The table lists minimum direct gaps for 8 crystals that contain indium, calculated with vdW-DF-cx in VASP 6.6.1. The crystal structures were relaxed beforehand with PBEsol. Mean atomic masses are taken from the formulas, not from the calculations.

```
crystal    structure  mean atomic mass (u)  minimum direct gap (eV)
Sc4InN5         R-3m                  36.5                     1.37
ScInO3      P6_3/mmc                  41.6                     2.36
ScInN2        P4/mmm                  46.9                     0.92
In2O3           R-3c                  55.5                     1.26
GaIn2N3         Immm                  56.9                     0.40
InAgO2          R-3m                  63.7                     1.09
GaIn3P4           Cm                  67.3                     0.67
GaIn3AsP3       Amm2                  72.8                     0.42
```

- ScInO3 has the largest minimum direct gap in the table (2.36 eV), GaIn2N3 the smallest (0.40 eV).
- In most cases, the higher the mean atomic mass, the smaller the minimum direct gap.
- The tendency does not hold for GaIn3P4 and GaIn2N3. Although the mean atomic mass of GaIn3P4 (67.3 u) is higher than that of GaIn2N3 (56.9 u), its minimum direct gap (0.67 eV) is larger than that of GaIn2N3 (0.40 eV).
- Crystals that contain gallium (3 of them) average 0.50 eV in minimum direct gap. The remaining crystals average 1.40 eV.